**Log entry: minimum direct gap and formation energy of crystals that contain indium**

For 10 crystals that contain indium we now have minimum direct gap and formation energy, calculated at the r2SCAN level in the unnamed plane-wave code. They are all in the table.

| crystal | minimum direct gap (eV) | formation energy (eV/atom) |
|---|---|---|
| AlInCu2O4 (P-3m1) | 1.83 | −1.70 |
| NaInS2 (I-42d) | 2.52 | −1.09 |
| ScGa2InS6 (Imm2) | 0.56 | −1.03 |
| Al2GaInP4 (Pmm2) | 1.95 | −0.59 |
| AlGaInP3 (C222_1) | 1.89 | −0.53 |
| AlGaInP3 (P6_3mc) | 1.46 | −0.51 |
| GaIn3As4 (Pmm2) | 0.17 | −0.39 |
| InHgPSe (R3m) | 0.23 | −0.33 |
| GaIn3SbP3 (R3m) | 0.41 | −0.30 |
| Ga2InBP4 (P3m1) | 0.35 | −0.20 |

- Formation energy and minimum direct gap tend to move in opposite directions here: where the formation energy is higher, the minimum direct gap is mostly smaller.
- Not every pair follows it. For Al2GaInP4 the formation energy is −0.59 eV/atom and for AlInCu2O4 it is −1.70 eV/atom, but the minimum direct gap of Al2GaInP4 (1.95 eV) is larger than that of AlInCu2O4 (1.83 eV).
- AlGaInP3 (C222_1) also goes against the trend when compared with ScGa2InS6. It has the higher formation energy, −0.53 eV/atom to −1.03 eV/atom, and still its minimum direct gap of 1.89 eV is larger than the 0.56 eV found for ScGa2InS6.
- Splitting the table: the 4 crystals that contain aluminium average 1.78 eV in minimum direct gap, the rest 0.71 eV.
- The minimum direct gap runs from 0.17 eV for GaIn3As4 up to 2.52 eV for NaInS2.